All values in the table come from PBEsol calculations in the unnamed plane-wave code, and they cover the elastic constant C13, bulk modulus, effective electron mass and minimum direct gap of 7 crystals that contain hafnium.

<table>
<tr><th>crystal</th><th>structure</th><th>C13 (GPa)</th><th>bulk modulus (GPa)</th><th>electron mass (mₑ)</th><th>minimum direct gap (eV)</th></tr>
<tr><td>ZrHf2N4</td><td>R3m</td><td>149.7</td><td>223.72</td><td>0.240</td><td>0.8</td></tr>
<tr><td>HfCdN2</td><td>I4_1/amd</td><td>136.0</td><td>187.25</td><td>0.207</td><td>1.6</td></tr>
<tr><td>MgHfAl2O6</td><td>R3</td><td>95.2</td><td>186.82</td><td>0.616</td><td>5.1</td></tr>
<tr><td>Sr2ZrHfO6</td><td>P4/mmm</td><td>74.9</td><td>167.96</td><td>0.485</td><td>3.7</td></tr>
<tr><td>Mg2HfSiO6</td><td>R3</td><td>74.2</td><td>161.96</td><td>0.578</td><td>4.9</td></tr>
<tr><td>Hf2AlPt2Sb</td><td>I-42d</td><td>113.8</td><td>151.84</td><td>0.732</td><td>1.0</td></tr>
<tr><td>ZrHfSi2S8</td><td>I-4m2</td><td>62.0</td><td>91.51</td><td>0.352</td><td>1.7</td></tr>
</table>

Crystals with a higher elastic constant C13 mostly have a higher bulk modulus as well, though not in every case. Compare Hf2AlPt2Sb with Sr2ZrHfO6. The elastic constant C13 of Hf2AlPt2Sb is higher (113.8 GPa against 74.9 GPa), and still its bulk modulus of 151.84 GPa is lower than that of Sr2ZrHfO6, which is 167.96 GPa. ZrHf2N4 has the highest bulk modulus in the table, at 223.72 GPa, and ZrHfSi2S8 the lowest, at 91.51 GPa.